Computed elastic constant C13 and elastic constant C12 for crystals that contain mercury

The table lists the elastic constant C13 and elastic constant C12 of 10 crystals that contain mercury. All values were calculated with PET-OMat-S in UPET.

| crystal | C13 (GPa) | C12 (GPa) |
|---|---|---|
| Ni2HgSn (P-6m2) | 69.33 | 85 |
| ZrVHg (I4mm) | 105.13 | 70 |
| Cd5Hg2S7 (R3m) | 34.89 | 40 |
| Mg3Cd4HgSe4S4 (P3m1) | 34.18 | 40 |
| Cd3Hg3TeS5 (P3m1) | 32.76 | 38 |
| BeHgS2 (R3m) | 45.58 | 38 |
| Mg5HgTeSe5 (P3m1) | 29.36 | 35 |
| Hg5TeSe2S2 (R3m) | 27.66 | 33 |
| HgZnTe2 (R3m) | 22.46 | 26 |
| In2HgS4 (I-4) | 21.80 | 20 |

Crystals with a higher elastic constant C13 mostly have a higher elastic constant C12 as well. Compare BeHgS2 with Mg3Cd4HgSe4S4. BeHgS2 has an elastic constant C13 of 45.58 GPa, Mg3Cd4HgSe4S4 one of 34.18 GPa. Still, BeHgS2 has a lower elastic constant C12, with 38 GPa against 40 GPa. The highest elastic constant C12 in the table belongs to Ni2HgSn, at 85 GPa. The lowest belongs to In2HgS4, at 20 GPa. The mean elastic constant C12 is 35 GPa for the 6 crystals that contain sulfur. It is 54 GPa for the others.